The table lists bulk modulus and Young's modulus for 15 crystals of three elements, calculated with MACE-MPA-0 in MACE 0.3.16.

| crystal | bulk modulus (GPa) | Young's modulus (GPa) |
|---|---|---|
| Ta3NbC4 (C2/c) | 372 | 524.96 |
| ZrTaN2 (P-3m1) | 295 | 320.37 |
| RuMoSi4 (Cmme) | 209 | 272.75 |
| Mn2Fe2N (Pmma) | 155 | 227.30 |
| TiIn3N4 (Pm-3m) | 173 | 210.80 |
| Co3IrSi4 (Pm) | 175 | 208.98 |
| AlCo2Rh (Pmmm) | 179 | 202.07 |
| Co2Cu2Ru (I4/mmm) | 186 | 194.67 |
| Fe2Ni2Pt (R-3m) | 183 | 179.38 |
| MgHfO3 (Cmce) | 120 | 177.96 |
| ZrNiSi2 (P4/mmm) | 162 | 160.30 |
| ZrSO (P2_13) | 140 | 138.41 |
| LuMnHg2 (P4/mmm) | 63 | 70.92 |
| LiMgGa2 (P2/m) | 39 | 49.76 |
| In2SbP (R3m) | 48 | 48.64 |

The data show a tendency for Young's modulus to increase with bulk modulus: entries with a higher bulk modulus mostly have a higher Young's modulus. Compared with Mn2Fe2N, Fe2Ni2Pt has a higher bulk modulus (183 GPa against 155 GPa) but a lower Young's modulus (179.38 GPa against 227.30 GPa), contrary to the tendency. The comparison of Co2Cu2Ru with TiIn3N4 runs against the tendency too: bulk modulus is 186 GPa for Co2Cu2Ru and 173 GPa for TiIn3N4, so Co2Cu2Ru has the higher bulk modulus, but Young's modulus is 194.67 GPa for Co2Cu2Ru and 210.80 GPa for TiIn3N4, which makes it lower for Co2Cu2Ru. The Young's modulus ranges from 48.64 GPa for In2SbP to 524.96 GPa for Ta3NbC4.